For 10 crystals that contain tin, the elastic constant C13, shear modulus and elastic constant C12 were calculated with SevenNet-l3i5, using SevenNet, and are given below.

| crystal | C13 (GPa) | shear modulus (GPa) | C12 (GPa) |
|---|---|---|---|
| Sn4TeS7 (R3m) | 20.44 | 16 | 19.40 |
| Ge2SnTeSe2 (P-3m1) | 38.65 | 29 | 26.46 |
| HfGe3Sn4 (P3m1) | 52.32 | 9 | 41.38 |
| InRuSn4 (I4/mcm) | 47.81 | 13 | 42.89 |
| GeSnTe2 (P4/mmm) | 3.94 | 28 | 50.31 |
| Ba2MnSnO6 (P4/mmm) | 74.06 | 84 | 64.36 |
| BaSn2PbO6 (P4/mmm) | 80.18 | 84 | 84.64 |
| Ni2CuSn3 (R-3c) | 75.24 | 20 | 104.95 |
| Rb2Sn2O5 (P4/mmm) | 33.04 | 37 | 109.89 |
| Sr2ZrSnO6 (P4/mmm) | 75.57 | 86 | 117.21 |

The shear modulus ranged from 9 GPa for HfGe3Sn4 to 86 GPa for Sr2ZrSnO6. Where the shear modulus was higher, the elastic constant C12 was usually higher too.

Sn4TeS7 and HfGe3Sn4 went against this. With a shear modulus of 16 GPa, Sn4TeS7 exceeded HfGe3Sn4, at 9 GPa, yet the elastic constant C12 of Sn4TeS7 was 19.40 GPa and thus lower than the 41.38 GPa of HfGe3Sn4. The 4 crystals that contain oxygen had a mean shear modulus of 73 GPa, the others one of 19 GPa.